# Results for crystals that contain manganese: band gap and maximum atomic spin moment

The table lists band gap and maximum atomic spin moment for 8 crystals that contain manganese, calculated with PBE+U in VASP 6.6.1. All structures were relaxed with PBE before these calculations. The atomic mass column needs no calculation. Each value derives from the formula.

```
crystal           band gap (eV)  mean atomic mass (u)  max. spin moment of an atom (μB)
VMnO4 (Pmn2_1)            0.675                    28                             3.166
ScMnO3 (R-3c)             0.000                    30                             4.019
SrMnFeAsO6 (R3)           0.800                    37                             4.269
YMn2O4 (I4_1/a)           0.000                    38                             3.444
YMn2O4 (C2/c)             1.198                    38                             4.579
MgMnSe2 (P-4m2)           2.502                    59                             4.526
MnCdTe2 (Pmn2_1)          0.874                   106                             4.557
BaMnBiP (I4/mmm)          0.184                   108                             4.295
```

Across the table, maximum atomic spin moments and band gaps mostly rise together. Exceptions exist, among them ScMnO3 and VMnO4. The maximum atomic spin moment of ScMnO3 is larger (4.019 μB versus 3.166 μB), while its band gap is smaller (0.000 eV versus 0.675 eV). Splitting the table gives a mean maximum atomic spin moment of 3.895 μB for the 5 crystals that contain oxygen and 4.459 μB for the rest. Of all entries, VMnO4 shows the smallest maximum atomic spin moment, 3.166 μB, and YMn2O4 (C2/c) the largest maximum atomic spin moment, 4.579 μB. Compare YMn2O4 (C2/c) and MgMnSe2. Their maximum atomic spin moments nearly match at 4.579 μB and 4.526 μB, while their band gaps stand clearly apart at 1.198 eV and 2.502 eV.